### Crystals of space group Ama2 that contain tungsten compared by lattice parameter b and lattice parameter a

Here we compare 9 crystals of space group Ama2 that contain tungsten by their lattice parameter b and lattice parameter a. All values come from calculations with r2SCAN in VASP 6.6.1.

<table>
<tr><th>crystal</th><th>b (Å)</th><th>a (Å)</th></tr>
<tr><td>TaW</td><td>7.305</td><td>5.17</td></tr>
<tr><td>Ta2PtW</td><td>7.263</td><td>5.12</td></tr>
<tr><td>TaW2Mo</td><td>7.212</td><td>5.12</td></tr>
<tr><td>NbW3</td><td>7.212</td><td>5.12</td></tr>
<tr><td>TaW3</td><td>7.227</td><td>5.10</td></tr>
<tr><td>TiW3</td><td>7.137</td><td>5.09</td></tr>
<tr><td>W3Mo</td><td>7.136</td><td>5.07</td></tr>
<tr><td>WMo</td><td>7.127</td><td>5.06</td></tr>
<tr><td>AlWMo2</td><td>7.029</td><td>4.93</td></tr>
</table>

The lattice parameter a ranges from 4.93 Å for AlWMo2 to 5.17 Å for TaW. When we move to crystals whose lattice parameter b is larger, the lattice parameter a mostly becomes larger too. The tendency does not hold for TaW3 and TaW2Mo. Although TaW3 has a larger lattice parameter b (7.227 Å against 7.212 Å), its lattice parameter a is smaller than that of TaW2Mo (5.10 Å against 5.12 Å). Splitting the table, we find a mean lattice parameter a of 5.04 Å for the 4 crystals that contain molybdenum and of 5.12 Å for all others.